**Maximum atomic spin moment and work function computed for films with (110) faces**

This table holds maximum atomic spin moment and work function for 13 films with (110) faces, each obtained from LDA calculations run in SIESTA. Geometry relaxation was done separately, with PBE.

```
crystal	crystal structure	film	max. spin moment of an atom (μB)	work function (eV)
Ti2CrN3(110)	I4/mmm	8.4 Å	3.19	3.642
MnNiO2(110)	P4/mmm	4.4 Å	4.24	4.356
MnFeNi2(110)	P4/mmm	5.6 Å	4.01	4.486
FeNi(110)	P4/nmm	7.0 Å	2.96	4.507
MnNiAs(110)	half-Heusler	6.0 Å	3.98	4.547
MnNi2Sn(110)	Heusler	6.4 Å	3.97	4.608
FeHgPt2(110)	P4/mmm	8.1 Å	3.21	4.817
Fe3Co2Pt(110)	P4/mmm	3.9 Å	3.05	4.831
Fe2CoNi(110)	P4/mmm	8.2 Å	2.90	4.836
Fe2CoPd(110)	P4/mmm	5.8 Å	3.02	4.842
CoRh(110)	P4/mmm	7.5 Å	1.79	4.986
Ni5Pt(110)	Pmmm	8.4 Å	0.72	5.462
Mg7Ni2O9(110)	–	14 Å, Ni at the surface	1.47	5.590
```

Of all entries, Mg7Ni2O9(110) reaches the largest work function (5.590 eV), while Ti2CrN3(110) has the smallest (3.642 eV). A larger maximum atomic spin moment tends to go with a smaller work function in this set.

Compare MnNiAs(110) with Ti2CrN3(110): maximum atomic spin moment 3.98 μB and 3.19 μB, work function 4.547 eV and 3.642 eV. Here the larger maximum atomic spin moment comes with the larger work function. Likewise, FeHgPt2(110) has a larger maximum atomic spin moment than FeNi(110), with 3.21 μB against 2.96 μB, but a larger work function, with 4.817 eV against 4.507 eV.